## Calculated work function and density of states near the Fermi level of films that contain carbon

The table below lists the work function and density of states near the Fermi level of 12 films that contain carbon, as calculated with WC in GPAW 26.7.0. The crystal structures had been relaxed with PBE before these calculations were performed.

```
crystal	crystal structure	film	work function (eV)	DOS within 0.2 eV of the Fermi level (states/eV per atom)
Zr2SiC(010)	–	8 Å, C at the surface	2.957	0.38
TaC(001)	rock salt	4.5 Å	3.369	0.37
Zr2BC(10-10)	R-3m	3.9 Å	3.567	0.37
HfC(110)	rock salt	8.2 Å	3.772	0.43
HfNbC2(010)	Pmmn	9.1 Å	3.858	0.23
ZrC(001)	rock salt	14.1 Å	4.070	0.16
TaNbC2(11-20)	P-6m2	7.4 Å	4.146	0.54
HfTa2C3(001)	–	10 Å, Ta at the surface	4.354	0.36
ZrTa2C3(10-10)	P-3m1	8.4 Å	4.514	0.33
SnGeSiC(11-20)	R3m	9.4 Å	4.543	0.33
WSiC2(11-20)	R3m	9.3 Å	4.690	0.40
Si2GeC(100)	Pmn2_1	5.2 Å	4.772	0.45
```

At the upper end of the work function values stands Si2GeC(100), with 4.772 eV. At the lower end stands Zr2SiC(010), with 2.957 eV. For this set of crystals, knowing the work function gives little indication of the density of states near the Fermi level.